I computed the minimum direct gap, effective electron mass and effective hole mass of 18 crystals of three elements at the PBEsol level with CP2K 2026.2, and the table below summarizes the values. The crystal structures had been relaxed with PBE before these calculations. Note on the mean atomic mass: it follows from the formula and does not depend on the calculations.

```
crystal,structure,minimum direct gap (eV),electron mass (mₑ),mean atomic mass (u),hole mass (mₑ)
Li8HfO6,R-3,5.4,0.6,22.0,1.267
Si5GeN8,Pm,4.1,0.5,23.2,1.030
Si2GeN4,Pm,3.6,0.4,26.4,1.107
ZrSiO4,C2,4.7,1.2,30.6,1.514
Ti5SnN8,R-3m,0.8,0.4,33.6,0.560
YAlN2,C2/m,2.0,0.3,36.0,1.030
Sc3TaO7,Cmmm,2.7,0.8,38.9,0.718
SrZrO3,I4/mcm,3.6,0.7,45.4,2.242
LaScO3,P3m1,3.6,0.9,46.4,1.759
Y2SO2,P-3m1,3.2,0.6,48.4,0.979
HfGeO4,I4_1md,1.7,0.3,52.5,1.730
Al6GaAs7,R3m,1.1,0.1,54.0,0.199
Al4SbAs3,Cm,0.9,0.1,56.8,0.208
HfTiS4,Pc,0.5,0.8,59.1,0.508
Al5Sb4As,Imm2,0.9,0.1,69.7,0.300
LaLuO3,Pnma,4.4,0.4,72.4,1.033
Hf5SnN8,R-3m,1.6,0.3,80.2,0.633
HfPbO3,I4/m,2.3,0.4,86.7,1.218
```

In this set, the effective hole mass is largest for SrZrO3 and smallest for Al6GaAs7. As a rule, though with some exceptions, I find a larger effective hole mass for crystals whose minimum direct gap is larger.

For Si5GeN8 and HfGeO4, the trend is reversed: Si5GeN8 has the larger minimum direct gap of the two (4.1 eV and 1.7 eV), but the effective hole mass of Si5GeN8 (1.030 mₑ) is smaller than that of HfGeO4 (1.730 mₑ). Of the crystals in the table, 3 contain arsenic. Their mean effective hole mass is 0.236 mₑ, while that of the others is 1.155 mₑ.